**Computed minimum optical phonon frequency and Young's modulus for crystals that contain oxygen**

The table below lists the minimum optical phonon frequency and Young's modulus of 10 crystals that contain oxygen. I calculated all values with SevenNet-l3i5 in SevenNet 0.13.0.

| crystal | min. optical phonon at Γ (cm⁻¹) | Young's modulus (GPa) |
|---|---|---|
| TiCd2SiO6 (P4/mmm) | −237.1 | 216.54 |
| LuNbO4 (Cmmm) | −180.8 | 201.28 |
| BaSrIr2O6 (P4/mmm) | −111.5 | 137.51 |
| YAlO3 (cubic perovskite) | −87.8 | 305.75 |
| NbV3O8 (Cmmm) | −73.4 | 176.75 |
| Sr3ZnFe2O6 (P4/mmm) | 44.9 | 125.42 |
| ScInO3 (C2/m) | 47.9 | 92.96 |
| HfZnO3 (Cm) | 59.1 | 109.91 |
| NaAgO (P4/mmm) | 121.0 | 69.81 |
| Li8GeO6 (R-3) | 191.3 | 142.44 |

Among these crystals, the minimum optical phonon frequency of Li8GeO6 is highest, at 191.3 cm⁻¹, while that of TiCd2SiO6 is lowest, at −237.1 cm⁻¹. Crystals with a higher minimum optical phonon frequency mostly have a lower Young's modulus. The tendency does not hold for Li8GeO6 and ScInO3: although the minimum optical phonon frequency of Li8GeO6 (191.3 cm⁻¹) is higher than that of ScInO3 (47.9 cm⁻¹), the Young's modulus of Li8GeO6 (142.44 GPa) is higher than that of ScInO3 (92.96 GPa). In the table I list one phonon frequency as negative. That is how an imaginary frequency is written, and it means the structure is not stable in this form.